**Crystals of space group P4/mmm: calculated phonon-limited resistivity at 300 K and Drude plasma energy**

This table collects calculated phonon-limited resistivity at 300 K and Drude plasma energy for 19 crystals of space group P4/mmm, obtained with r2SCAN in the unnamed code.

| crystal | resistivity from phonons at 300 K (μΩ cm) | Drude plasma energy (eV) |
|---|---|---|
| Nb3In | 29 | 3.873 |
| AlGaIr2 | 8 | 4.614 |
| Ti2CuW | 31 | 4.724 |
| Al2Ir | 8 | 6.865 |
| TaMo5 | 6 | 7.250 |
| ZnPt | 3 | 7.586 |
| ZrTiC2 | 26 | 3.329 |
| Zr2TiIn | 51 | 4.190 |
| TiMo5 | 6 | 6.457 |
| Al3AuRu2 | 7 | 5.290 |
| IrRu | 7 | 10.120 |
| TiAl3Ni2 | 15 | 4.490 |
| AuPdSn4 | 17 | 6.877 |
| Al2Ru | 8 | 6.533 |
| In4NiPd | 6 | 7.359 |
| MgTaPt2 | 10 | 5.819 |
| Cu5Ag | 2 | 8.736 |
| Al2NiRh | 9 | 5.416 |
| LiMg | 6 | 7.268 |

In this table, the phonon-limited resistivity at 300 K tends to fall as the Drude plasma energy rises. The tendency does not hold for AuPdSn4 and Al3AuRu2. With 6.877 eV against 5.290 eV, AuPdSn4 leads in Drude plasma energy, while its phonon-limited resistivity at 300 K of 17 μΩ cm is higher than the 7 μΩ cm of Al3AuRu2. A further exception is IrRu, which has a higher Drude plasma energy than TaMo5 (10.120 eV against 7.250 eV) but a higher phonon-limited resistivity at 300 K (7 μΩ cm against 6 μΩ cm). Of all entries, Zr2TiIn has the highest phonon-limited resistivity at 300 K, 51 μΩ cm, and Cu5Ag the lowest, 2 μΩ cm.